### The calculated effective hole mass and effective electron mass of a set of crystals that contain selenium

Using PBE in CP2K, we calculated the effective hole mass and effective electron mass of 13 crystals that contain selenium, and the results are collected in the table below. Mean atomic masses come straight from the formulae rather than from the calculations.

```
crystal	hole mass (mₑ)	electron mass (mₑ)	mean atomic mass (u)
PbSe (rock salt)	0.111	0.116	143.09
MgCd3Se4 (Amm2)	0.247	0.089	84.68
Zn6TeSe4S (P3m1)	0.254	0.090	72.32
LiTl2Bi3Se6 (C2/m)	0.302	0.167	126.37
Pb6TeSe4S (P-6m2)	0.327	0.236	143.23
Sr4TeSe3 (Pm-3m)	0.373	0.365	89.37
Zn3Cd3Se2S4 (P3m1)	0.386	0.108	68.30
CaSe (rock salt)	0.394	0.379	59.52
Ca4SeS3 (Pm-3m)	0.466	0.406	41.93
Zn5SnSe3S3 (P3m1)	0.482	0.818	64.89
Ag2GePbSe4 (I-4)	0.596	0.462	101.43
SrHgPbSe3 (P-6)	0.645	0.641	122.05
MgCdSe2O8 (C2/m)	1.785	0.410	35.22
```

The effective electron mass and the effective hole mass move together for most of these crystals, a larger effective electron mass generally coming with a larger effective hole mass. The trend is not without exceptions. The effective electron mass of Zn5SnSe3S3 is larger than that of MgCdSe2O8, 0.818 mₑ compared with 0.410 mₑ, but the effective hole mass of Zn5SnSe3S3 is smaller: 0.482 mₑ against 1.785 mₑ.

Of all the crystals here, Zn5SnSe3S3 has the largest effective electron mass, at 0.818 mₑ, and MgCd3Se4 the smallest effective electron mass, at 0.089 mₑ. A similar effective electron mass need not mean a similar effective hole mass. Ca4SeS3 and MgCdSe2O8 are all but level on effective electron mass, at 0.406 mₑ and 0.410 mₑ, but their effective hole mass comes to 0.466 mₑ and 1.785 mₑ respectively.